Crystals that contain tellurium, calculated volume per atom and density

For 14 crystals that contain tellurium, the table gives the volume per atom and density, as calculated with PBE in the unnamed plane-wave code. Unlike the other columns, the mean atomic mass is not a result of the calculations but of the formula.

```
crystal     structure  volume per atom (Å³)  density (g/cm³)  mean atomic mass (u)
ZnOsTe         P4/nmm                 18.99            11.17                   128
Al2Te          I4/mmm                 21.36             4.71                    61
BeTe2       CdI2 type                 22.99             6.36                    88
Sn2TeO         P6/mmm                 25.25             6.26                    95
P2Te            P-6m2                 26.37             3.98                    63
Te3Se              Cm                 28.77             6.66                   115
NbMo2Te6        P-31m                 29.29             6.62                   117
MgTe5           F-43m                 30.44             6.02                   110
LaTe        rock salt                 34.19             6.47                   133
Pb4Te3Se        Pm-3m                 34.20             7.83                   161
Bi2Te        I4_1/amd                 36.09             8.37                   182
CdHg5Te6           Cm                 36.69             7.09                   157
CdTe         P4_2/mnm                 38.25             5.21                   120
BiTe      zinc blende                 47.33             5.91                   168
```

- Of all entries, BiTe has the largest volume per atom and ZnOsTe the smallest: 47.33 Å³ and 18.99 Å³.
- The mean atomic mass tends to be higher where the volume per atom is larger.
- This does not hold for P2Te and ZnOsTe. The volume per atom of P2Te, 26.37 Å³, exceeds the 18.99 Å³ of ZnOsTe, but the mean atomic mass of P2Te is lower: 63 u against 128 u.